Table of volume per atom, density and density of states near the Fermi level for crystals of space group Im-3m

I calculated the volume per atom, density and density of states near the Fermi level of 9 crystals of space group Im-3m with r2SCAN, using VASP, and put the results in the table below. The mean atomic mass column comes straight from the chemical formula, not from the calculations.

| crystal | volume per atom (Å³) | density (g/cm³) | DOS within 0.2 eV of the Fermi level (states/eV per atom) | mean atomic mass (u) |
|---|---|---|---|---|
| NbAg7 | 17.625 | 10.0 | 1.6 | 106.0 |
| Fe7Ru | 12.176 | 8.4 | 0.8 | 61.5 |
| Fe7Co | 11.557 | 8.1 | 0.7 | 56.2 |
| Al4RhRu3 | 13.268 | 8.0 | 0.7 | 64.3 |
| Si3Bi | 20.815 | 5.8 | 0.5 | 73.3 |
| Ga4NiIr3 | 13.557 | 14.0 | 0.5 | 114.3 |
| Al4Co3Rh | 11.815 | 6.8 | 0.3 | 48.5 |
| Ag4Pt | 22.193 | 9.4 | 0.2 | 125.3 |
| Hg4Pt | 25.054 | 13.2 | 0.2 | 199.5 |

Hg4Pt has the largest volume per atom in the table at 25.054 Å³, and Fe7Co has the smallest volume per atom at 11.557 Å³. In general, the volume per atom and the mean atomic mass go up together here. Where the volume per atom is larger, the mean atomic mass tends to be higher too. It doesn't hold for every pair. For Si3Bi I get a volume per atom of 20.815 Å³ and a mean atomic mass of 73.3 u, for Ga4NiIr3 a volume per atom of 13.557 Å³ and a mean atomic mass of 114.3 u, so Si3Bi has the larger volume per atom but its mean atomic mass is lower.